## Change in volume per atom, maximum gap near the Fermi level and maximum atomic spin moment of point defects in crystals that contain oxygen

We now look at 14 point defects in crystals that contain oxygen. Their change in volume per atom, maximum gap near the Fermi level and maximum atomic spin moment, as given below, come from PBEsol calculations carried out in the unnamed plane-wave code.

<table>
<tr><th>crystal</th><th>crystal structure</th><th>defect</th><th>change in volume (%)</th><th>max. gap near the Fermi level (eV)</th><th>max. spin moment of an atom (μB)</th></tr>
<tr><td>MnH4Cl2O2</td><td>C2/m</td><td>Al-doped, cell of 36 atoms</td><td>−4.2</td><td>0.96</td><td>3.80</td></tr>
<tr><td>BaO2</td><td>I4/mmm</td><td>Si-doped, cell of 24 atoms</td><td>7.1</td><td>1.19</td><td>0.18</td></tr>
<tr><td>ZrO2</td><td>I4_1/amd</td><td>La-doped, cell of 54 atoms</td><td>2.1</td><td>3.64</td><td>0.11</td></tr>
<tr><td>Li3AsO4</td><td>Pmn2_1</td><td>N-doped, cell of 32 atoms</td><td>0.9</td><td>2.79</td><td>0.54</td></tr>
<tr><td>La2MgMnO6</td><td>R-3</td><td>Li-doped, cell of 40 atoms</td><td>−1.0</td><td>1.46</td><td>2.35</td></tr>
<tr><td>KTaO3</td><td>cubic perovskite</td><td>16.7% N</td><td>2.1</td><td>0.86</td><td>0.56</td></tr>
<tr><td>GdTaO4</td><td>C2/c</td><td>F-doped, cell of 24 atoms</td><td>1.5</td><td>3.58</td><td>6.78</td></tr>
<tr><td>LiLa2FeO6</td><td>R-3</td><td>16.7% S</td><td>18.9</td><td>0.37</td><td>2.22</td></tr>
<tr><td>Ca2Nb2O7</td><td>Fd-3m</td><td>Sn-doped, cell of 44 atoms</td><td>0.2</td><td>2.61</td><td>0.23</td></tr>
<tr><td>Mg2HfSiO6</td><td>R3</td><td>Ga-doped, cell of 40 atoms</td><td>−1.0</td><td>4.69</td><td>0.08</td></tr>
<tr><td>SiO2</td><td>I-42d</td><td>6.25% Li</td><td>2.2</td><td>4.88</td><td>0.51</td></tr>
<tr><td>SiGeO4</td><td>Cmmm</td><td>Ag-doped, −1.5% biaxial strain in the (001) plane, cell of 48 atoms</td><td>1.9</td><td>2.18</td><td>0.31</td></tr>
<tr><td>TiO2</td><td>P6_222</td><td>16.7% N</td><td>2.4</td><td>2.10</td><td>0.55</td></tr>
<tr><td>ThHf2O6</td><td>P-31m</td><td>16.7% N</td><td>1.8</td><td>3.07</td><td>0.59</td></tr>
</table>

The change in volume per atom does not follow the maximum gap near the Fermi level in any clear way across this table. Among these crystals, LiLa2FeO6 with 16.7% S has the largest change in volume per atom, at 18.9 %, and Al-doped MnH4Cl2O2 the smallest change in volume per atom, at −4.2 %.